Calculated density, volume per atom and band gap of crystals that contain oxygen

This table covers 8 crystals that contain oxygen. Their density, volume per atom and band gap were obtained from calculations with r2SCAN in VASP 6.6.1. The mean atomic mass is given by the composition alone and requires no calculation of the crystal.

| crystal | density (g/cm³) | volume per atom (Å³) | mean atomic mass (u) | band gap (eV) |
|---|---|---|---|---|
| RbScTiO4 (I4mm) | 3.8 | 15.19 | 34.6 | 2.43 |
| LuScTi2O7 (C2) | 4.7 | 13.72 | 38.9 | 4.15 |
| ScZn4InO7 (P6_3/mmc) | 5.5 | 12.41 | 41.0 | 1.76 |
| MgZn3Cd2O6 (P1) | 5.6 | 13.27 | 45.1 | 0.96 |
| Ba3SrNb2Al2O12 (I4mm) | 6.1 | 12.66 | 46.6 | 0.71 |
| NbRuW2O8 (Cmmm) | 8.5 | 11.20 | 57.5 | 0.00 |
| ZrHfTa2O8 (Pm) | 9.5 | 11.05 | 63.3 | 0.00 |
| Hf2N2O (Cc) | 10.7 | 12.43 | 80.2 | 2.81 |

Among the crystals listed, RbScTiO4 has the largest volume per atom, at 15.19 Å³, and ZrHfTa2O8 the smallest volume per atom, at 11.05 Å³. Crystals with a larger volume per atom generally have a lower density. Ba3SrNb2Al2O12 has a larger volume per atom than ScZn4InO7 (12.66 Å³ against 12.41 Å³), yet its density is higher, at 6.1 g/cm³ against 5.5 g/cm³. Ba3SrNb2Al2O12 is denser than ScZn4InO7 despite occupying more volume per atom. Its atoms are heavier on average, with a mean atomic mass of 46.6 u compared with 41.0 u, and this accounts for the difference. Likewise, Hf2N2O and NbRuW2O8 do not follow the pattern. With 12.43 Å³, Hf2N2O has the larger volume per atom of the two, compared with 11.20 Å³ for NbRuW2O8, yet the density of Hf2N2O (10.7 g/cm³) is higher than that of NbRuW2O8 (8.5 g/cm³). Density is mean atomic mass divided by volume per atom, so the heavier atoms of Hf2N2O, at 80.2 u on average against 57.5 u for NbRuW2O8, make it the denser of the two despite its larger volume per atom. A mean volume per atom of 13.77 Å³ applies to the 3 crystals that contain scandium, while the rest average 12.12 Å³. Although their volume per atom is almost equal (12.41 Å³ for ScZn4InO7, 12.43 Å³ for Hf2N2O), the two crystals differ markedly in density, with 5.5 g/cm³ and 10.7 g/cm³.